**Comparing density, formation energy and mean nearest-neighbour distance in crystals of space group Imm2**

Using GPAW with LDA, the density, formation energy and mean nearest-neighbour distance were calculated for 17 crystals of space group Imm2. The table below shows what came out.

| crystal | density (g/cm³) | formation energy (eV/atom) | mean nearest-neighbour distance (Å) |
|---|---|---|---|
| TaNbN2 | 12.06 | -1.5533 | 2.19 |
| YInAg2Au2 | 11.87 | -0.4227 | 2.85 |
| HfTaVC3 | 11.80 | -0.6766 | 2.16 |
| NbMoAs2 | 8.72 | -0.5349 | 2.54 |
| GeSn5C4 | 6.84 | 0.7797 | 2.17 |
| Cd3HgTe3S | 6.51 | -0.3528 | 2.62 |
| GeSb2Te3Se | 6.37 | -0.0450 | 2.76 |
| ZnCd2Te2S | 5.84 | -0.4553 | 2.56 |
| Zn2HgS3 | 5.83 | -0.6946 | 2.32 |
| Sc2GeTe3S | 5.39 | -0.9434 | 2.71 |
| Ga3Sb2P | 5.38 | -0.1913 | 2.45 |
| MgZn2Te3 | 5.22 | -0.5327 | 2.61 |
| Ga3SbAsP | 5.21 | -0.2398 | 2.44 |
| MgZn2O3 | 4.98 | -2.1066 | 1.94 |
| MgZn2Se3 | 4.77 | -0.8481 | 2.43 |
| MgZn2S3 | 3.55 | -1.1027 | 2.31 |
| B4P3N | 2.24 | -0.1774 | 1.63 |

If we compare the formation energy with the mean nearest-neighbour distance, no clear pattern appears. Knowing one of them here does not tell us much about the other. The crystal with the highest formation energy is GeSn5C4 (0.7797 eV/atom), and the one with the lowest formation energy is MgZn2O3 (-2.1066 eV/atom).